For 17 films that contain antimony I calculated the ionisation energy, band gap and surface energy with PBEsol in the unnamed plane-wave code. The results are in the table that follows.

```
crystal             crystal structure    film  ionisation energy (eV)  band gap (eV)  surface energy (J/m²)
RbSbF6(11-20)                     R-3  11.6 Å                     9.6           5.13                    0.1
LaSbO4(001)                      Pbcn   7.7 Å                     6.3           2.23                    1.2
CdSbS2Br(010)                    C2/m   5.9 Å                     5.8           0.99                    0.5
Al2Ga3SbP4(11-20)                 R3m   3.9 Å                     5.5           1.75                    0.6
Al3Ga2SbAs4(11-20)                R3m   4.1 Å                     5.4           1.60                    0.6
In6SbAs3P2(10-10)                P31m   6.4 Å                     5.2           0.93                    0.6
GaCdSbSe(11-20)                   R3m   6.5 Å                     5.1           0.82                    0.4
Al4SbP3(11-20)                    R3m   9.9 Å                     5.0           0.28                    0.8
AlGaIn2Sb4(11-20)                P3m1   6.7 Å                     5.0           0.53                    0.4
Ga3Sb2As(110)                  Cmc2_1   8.3 Å                     4.9           1.07                    0.5
PtSbAs(001)                     P2_13   6.2 Å                     4.9           0.32                    1.0
Al2SbP(11-20)                    P3m1  14.3 Å                     4.8           0.63                    0.5
ScGe2SbTe5(010)                    Cm  11.9 Å                     4.7           0.81                    0.2
GaSb(11-20)                  wurtzite  10.8 Å                     4.7           0.82                    0.5
Li9Bi2Sb(001)                    Immm   7.0 Å                     4.1           0.48                    0.6
SrZn2Sb2(11-20)                 P-3m1   6.7 Å                     3.8           0.44                    0.5
K5Ba2Sb3(100)                  I4/mmm  11.6 Å                     2.5           0.31                    0.3
```

RbSbF6(11-20) has the largest band gap in the table, at 5.13 eV, and Al4SbP3(11-20) the smallest band gap, at 0.28 eV. In general, a larger band gap goes with a higher ionisation energy in this set, with some exceptions. An example against the trend: ScGe2SbTe5(010) has a larger band gap than Al4SbP3(11-20), 0.81 eV compared with 0.28 eV, and still a lower ionisation energy, 4.7 eV compared with 5.0 eV.